Formation energy and minimum direct gap of crystals of four elements

The table lists the formation energy and minimum direct gap of 15 crystals of four elements, as calculated with PBEsol in VASP 6.6.1.

| crystal | formation energy (eV/atom) | minimum direct gap (eV) |
|---|---|---|
| CaLa2TiO6 (P2_1/c) | -3.41 | 3.3 |
| HfTiAl4O10 (Amm2) | -3.19 | 3.3 |
| KTi2BiO6 (Amm2) | -2.55 | 2.8 |
| CsLuCdS3 (Cmcm) | -1.42 | 2.7 |
| Sr2TaBiO6 (R-3) | -2.63 | 2.3 |
| ScGaB2N4 (Amm2) | -0.75 | 1.9 |
| BaTi3Pb2O9 (Cmmm) | -2.67 | 1.8 |
| Al2InSbN4 (Pm) | -0.51 | 1.3 |
| Ba2AgSbO6 (I4/m) | -1.84 | 0.9 |
| Sc2AlGaS6 (Cm) | -1.35 | 0.8 |
| Sn4TeSe4S3 (P3m1) | -0.33 | 0.6 |
| MgZnHg2S4 (Pmm2) | -0.63 | 0.6 |
| ZrHfTi2S8 (Pm) | -1.41 | 0.4 |
| ZnInAsTe (R3m) | -0.29 | 0.2 |
| Mg3Hg2Se3S2 (R3m) | -0.83 | 0.2 |

Crystals with a higher formation energy tend to have a smaller minimum direct gap. Al2InSbN4 does not follow this tendency. Compared with ZrHfTi2S8, it has the higher formation energy (-0.51 eV/atom against -1.41 eV/atom), but the larger minimum direct gap (1.3 eV against 0.4 eV). The formation energy of CsLuCdS3 (-1.42 eV/atom) is close to that of ZrHfTi2S8 (-1.41 eV/atom), while the minimum direct gap differs markedly: 2.7 eV against 0.4 eV.